Calculated outward shift of the neighbours, maximum gap near the Fermi level and maximum shift of a host atom in point defects in crystals that contain boron

This table covers 14 point defects in crystals that contain boron. For each crystal it gives outward shift of the neighbours, maximum gap near the Fermi level and maximum shift of a host atom, as calculated with r2SCAN in VASP 6.6.1.

```
crystal	crystal structure	defect	mean outward shift of neighbours (Å)	max. gap near the Fermi level (eV)	max. shift of a host atom (Å)
GaBP2	R3m	B vacancy, cell of 27 atoms	-0.3	0.9	1.826
BAs	–	As vacancy, sheet, cell of 31 atoms	-0.3	0.6	0.677
GaB5As6	Pmm2	B-on-As antisite (site 3 of 4), cell of 24 atoms	-0.2	0.5	0.256
BPO4	I-4	B-on-P antisite, cell of 30 atoms	-0.1	6.6	0.208
B3AsP2	I-4m2	B vacancy (next to 2 As and 2 P), cell of 29 atoms	0.0	0.6	0.191
AlBN2	R3m	N vacancy (site 1 of 4), cell of 31 atoms	0.0	1.8	0.077
BP	wurtzite	B vacancy, cell of 35 atoms	0.0	0.6	0.040
B2PN	P-4m2	B vacancy, cell of 31 atoms	0.0	0.5	0.298
B	R-3m	B vacancy (7-fold site), cell of 47 atoms	0.0	0.8	0.158
B12AsP	R3m	As-on-P antisite, cell of 56 atoms	0.1	2.8	0.054
B6P5N	Cm	P vacancy (site 3 of 3), cell of 35 atoms	0.1	0.7	0.200
GaB2As3	Imm2	As-on-Ga antisite, cell of 30 atoms	0.1	0.3	0.201
BAsO4	I-4	As-on-B antisite, cell of 30 atoms	0.3	3.3	0.788
B2AsP	P-4m2	As-on-B antisite, cell of 32 atoms	0.3	0.4	0.371
```

Sorting the table by the maximum shift of a host atom does not bring the maximum gaps near the Fermi level into any clear order. The maximum gap near the Fermi level is largest for the B-on-P antisite in BPO4 (6.6 eV). It is smallest for the As-on-Ga antisite in GaB2As3 (0.3 eV).